For 7 crystals of space group P-62m that contain palladium, the lattice parameter c, formation energy and net spin moment per atom given below were obtained from PBEsol calculations carried out in VASP. No calculation is needed for the mean atomic mass, which follows from the composition given by the formula.

```
crystal	c (Å)	formation energy (eV/atom)	net moment per atom (μB)	mean atomic mass (u)
MnPdGe	3.027	-0.296	1.12	78
CoPdSi	3.588	-0.555	0.15	64
MnPdSi	3.592	-0.389	0.85	63
PdRuSi	3.667	-0.435	0.08	79
CeCdPd	3.968	-0.521	0.19	120
NdCdPd	4.062	-0.625	1.22	121
SmCdPd	4.117	-0.612	1.98	123
```

No crystal in the table exceeds the formation energy of MnPdGe (-0.296 eV/atom), and none falls below that of NdCdPd (-0.625 eV/atom). A higher formation energy is, for most entries, accompanied by a smaller lattice parameter c. One exception concerns PdRuSi and CoPdSi. The formation energy is higher for PdRuSi (-0.435 eV/atom) than for CoPdSi (-0.555 eV/atom), whereas the lattice parameter c is larger for PdRuSi (3.667 Å) than for CoPdSi (3.588 Å). The 3 crystals that contain cadmium have a mean formation energy of -0.586 eV/atom, compared with -0.419 eV/atom for the others.